Films with (110) faces: work function, mean nearest-neighbour distance and density of states near the Fermi level

The table below lists the work function, mean nearest-neighbour distance and density of states near the Fermi level of 10 films with (110) faces, all calculated with PBE in Quantum ESPRESSO.

```
crystal	crystal structure	film	work function (eV)	mean nearest-neighbour distance (Å)	DOS within 0.2 eV of the Fermi level (states/eV per atom)
AuPd(110)	P4/nmm	6.1 Å	5.2	2.81	1.1
AlPd(110)	CsCl type	4.4 Å	4.8	2.60	0.5
NbW2Si6(110)	C2/m	8.6 Å	4.7	2.53	0.4
TiTaRu2(110)	–	9 Å, Ta at the surface	4.7	2.62	0.6
AgAu(110)	P4/mmm	12.3 Å	4.6	2.89	0.3
Li2CuGe(110)	F-43m	8.5 Å	3.9	2.48	0.4
Sc3PSe2(110)	–	12 Å, P at the surface	3.7	2.64	0.6
ZrC(110)	rock salt	6.7 Å	3.0	2.19	0.3
Zr2HfN3(110)	I4/mmm	4.6 Å	2.7	2.22	0.5
HfTi2N3(110)	I4/mmm	6.5 Å	2.6	2.08	0.4
```

The mean nearest-neighbour distance spans from 2.08 Å for HfTi2N3(110) up to 2.89 Å for AgAu(110). There is a general tendency for the mean nearest-neighbour distance to be larger where the work function is larger, with some exceptions. The trend breaks for AlPd(110) relative to AgAu(110), where a larger work function (4.8 eV rather than 4.6 eV) comes with a mean nearest-neighbour distance that is smaller, namely 2.60 Å rather than 2.89 Å.